The table lists the maximum shift of a host atom and defect formation energy of 16 point defects in crystals that contain nickel, calculated with PET-OMat-S in UPET.

```
crystal     crystal structure                                                                                      defect  max. shift of a host atom (Å)  defect formation energy (eV)
CoNiCu4                  R-3m                                                         Ni-on-Co antisite, cell of 24 atoms                          0.004                        −0.663
VNi3                   I4/mmm                                                          Ni-on-V antisite, cell of 36 atoms                          0.020                         0.020
MnInNi2               Heusler                                                         Ni-on-Mn antisite, cell of 32 atoms                          0.027                         0.404
Al4CoNiRu2               R-3m                                                         Co-on-Ru antisite, cell of 32 atoms                          0.035                         0.300
FeNi6Pt                P4/mmm                                                         Ni-on-Pt antisite, cell of 32 atoms                          0.049                         0.348
NiTeSe                   P3m1                                                         Se-on-Te antisite, cell of 27 atoms                          0.053                        −0.059
Al2Ni               CdI2 type                                                                Al vacancy, cell of 26 atoms                          0.053                         1.228
ZnNi                   P4/mmm                                                                Zn vacancy, cell of 31 atoms                          0.057                         1.983
Al4CoNiPt2               Amm2  Co-on-Al antisite (site 1 of 2), +1.5% biaxial strain in the (001) plane, cell of 32 atoms                          0.093                         1.436
Fe7Ni                    Cmmm                                                                Ni vacancy, cell of 31 atoms                          0.100                         1.947
Ni2RuSi6                 Immm                                                         Si-on-Ni antisite, cell of 36 atoms                          0.155                         2.455
NiPdSiGe                   Pm                                                  Ni vacancy (site 2 of 2), cell of 31 atoms                          0.172                         1.282
MnCoNiSn                F-43m                                                         Sn-on-Co antisite, cell of 32 atoms                          0.180                         2.573
NiPdGe                 P4/nmm                                                         Pd-on-Ge antisite, cell of 24 atoms                          0.250                         2.120
La2ZnNiSb4              P-4m2                                                         Sb-on-Ni antisite, cell of 32 atoms                          0.464                         2.240
Ni3PtSi4               Pmc2_1                                                           Pt interstitial, cell of 33 atoms                          2.364                         0.446
```

At 2.573 eV, the defect formation energy of the Sn-on-Co antisite in MnCoNiSn is the highest in the table. At −0.663 eV, that of the Ni-on-Co antisite in CoNiCu4 is the lowest. A larger maximum shift of a host atom tends to go with a higher defect formation energy. Not all crystals follow this. The Pt interstitial in Ni3PtSi4 has a larger maximum shift of a host atom than the Zn vacancy in ZnNi (2.364 Å against 0.057 Å) but a lower defect formation energy (0.446 eV against 1.983 eV).

The energies given are for neutral defects whose atoms are exchanged with the pure elements.